**Formation energies of crystals that contain tin**

The formation energies of 14 crystals that contain tin were computed with PBEsol in GPAW 26.7.0. The table collects the results. Mean atomic masses are taken from the formulas, not from the calculations.

<table>
<tr><th>crystal</th><th>structure</th><th>mean atomic mass (u)</th><th>formation energy (eV/atom)</th></tr>
<tr><td>Ca2HfSnO6</td><td>Amm2</td><td>47.3</td><td>-2.75</td></tr>
<tr><td>Nb2SnPb3O9</td><td>P-3m1</td><td>71.3</td><td>-1.85</td></tr>
<tr><td>BaSrSn2S6</td><td>P-6m2</td><td>65.5</td><td>-1.02</td></tr>
<tr><td>CdSn2Pb3Se6</td><td>Cmmm</td><td>120.4</td><td>-0.48</td></tr>
<tr><td>Ge2Sn2SeS3</td><td>Cm</td><td>69.7</td><td>-0.36</td></tr>
<tr><td>Cs4Au7Sn2</td><td>R-3m</td><td>165.2</td><td>-0.33</td></tr>
<tr><td>AgAu4Sn</td><td>P-6m2</td><td>169.1</td><td>-0.05</td></tr>
<tr><td>Co3Sn2Te2</td><td>R-3m</td><td>95.6</td><td>-0.02</td></tr>
<tr><td>In2Ag7Au2Sn</td><td>Amm2</td><td>124.8</td><td>0.01</td></tr>
<tr><td>SnPb</td><td>P2/c</td><td>163.0</td><td>0.05</td></tr>
<tr><td>CuSn4As3</td><td>P-6m2</td><td>95.4</td><td>0.13</td></tr>
<tr><td>Sn3P2S3</td><td>P-62m</td><td>64.3</td><td>0.15</td></tr>
<tr><td>CoSn</td><td>R-3m</td><td>88.8</td><td>0.19</td></tr>
<tr><td>Si4SnC</td><td>Cm</td><td>40.5</td><td>0.43</td></tr>
</table>

In this set, the formation energy does not follow the mean atomic mass in any clear way.